### Films that contain phosphorus: calculated density of states near the Fermi level and work function

The table below lists the density of states near the Fermi level and work function of 8 films that contain phosphorus, all calculated with PW91 in VASP 6.6.1. The crystal structures had been relaxed beforehand with PBEsol.

```
crystal            crystal structure                   film  DOS within 0.2 eV of the Fermi level (states/eV per atom)  work function (eV)
Ta3Mo3P2N4(10-10)                  –  7 Å, P at the surface                                                      0.584                 5.0
CaCoNiP2(100)                  I-4m2                  7.7 Å                                                      0.586                 3.9
MnCoP(010)                      Pnma                  6.8 Å                                                      0.684                 4.6
WP(11-20)                    WC type                  8.0 Å                                                      0.714                 4.7
MoP(10-10)                 NiAs type                  5.5 Å                                                      0.747                 4.8
Pd3P(010)                       Pnma                  3.7 Å                                                      0.773                 4.6
Co2W2BP(010)                  Pmn2_1                  5.8 Å                                                      1.041                 5.0
Ru2AsP(010)                   Pmn2_1                  5.6 Å                                                      1.114                 4.6
```

Ru2AsP(010) gave the highest density of states near the Fermi level of all the crystals listed (1.114 states/eV per atom), and Ta3Mo3P2N4(10-10) gave the lowest density of states near the Fermi level (0.584 states/eV per atom). Comparing the density of states near the Fermi level with the work function gave no clear pattern for the crystals in the table. Although their density of states near the Fermi level was almost equal, at 0.584 states/eV per atom for Ta3Mo3P2N4(10-10) and 0.586 states/eV per atom for CaCoNiP2(100), the work function differed clearly, with 5.0 eV for Ta3Mo3P2N4(10-10) and 3.9 eV for CaCoNiP2(100).